### Results for crystals of four elements: maximum zone-centre phonon frequency without LO shift, minimum optical phonon frequency, effective hole mass and volume per atom

This table lists the maximum zone-centre phonon frequency without LO shift, minimum optical phonon frequency, effective hole mass and volume per atom of 8 crystals of four elements, as calculated with PBEsol in Quantum ESPRESSO.

\begin{tabular}{lrrrr}
\hline
crystal & max. phonon at Γ, no LO shift (cm⁻¹) & min. optical phonon at Γ (cm⁻¹) & hole mass (mₑ) & volume per atom (Å³) \\
\hline
HfTiPb2O6 (P4mm) & 775.71 & 37.51 & 0.5 & 13.340 \\
NaGeNO (R3m) & 1011.11 & 50.19 & 1.3 & 17.523 \\
Al3Ga2As3P2 (R3m) & 435.44 & 50.58 & 0.2 & 21.784 \\
CsTiCuN2 (P-4m2) & 530.98 & 55.44 & 1.3 & 17.206 \\
Al4SbAs2P (Pmm2) & 413.68 & 65.56 & 0.3 & 23.630 \\
AlGa2As2P (I-4m2) & 387.64 & 79.04 & 0.2 & 21.862 \\
TiSiPb2O6 (Fm-3m) & 774.02 & 83.07 & 0.4 & 11.024 \\
CaLi2PbO4 (I-42m) & 535.72 & 174.84 & 3.5 & 12.236 \\
\hline
\end{tabular}

With 1011.11 cm⁻¹, NaGeNO has the highest maximum zone-centre phonon frequency without LO shift listed, while AlGa2As2P has the lowest at 387.64 cm⁻¹. In most cases, the crystals whose maximum zone-centre phonon frequency without LO shift is higher have a smaller volume per atom. Compared with CaLi2PbO4, NaGeNO has the higher maximum zone-centre phonon frequency without LO shift (1011.11 cm⁻¹ against 535.72 cm⁻¹), yet its volume per atom, at 17.523 Å³ against 12.236 Å³, is larger. The 4 crystals that contain oxygen have a mean maximum zone-centre phonon frequency without LO shift of 774.14 cm⁻¹, the others one of 441.94 cm⁻¹.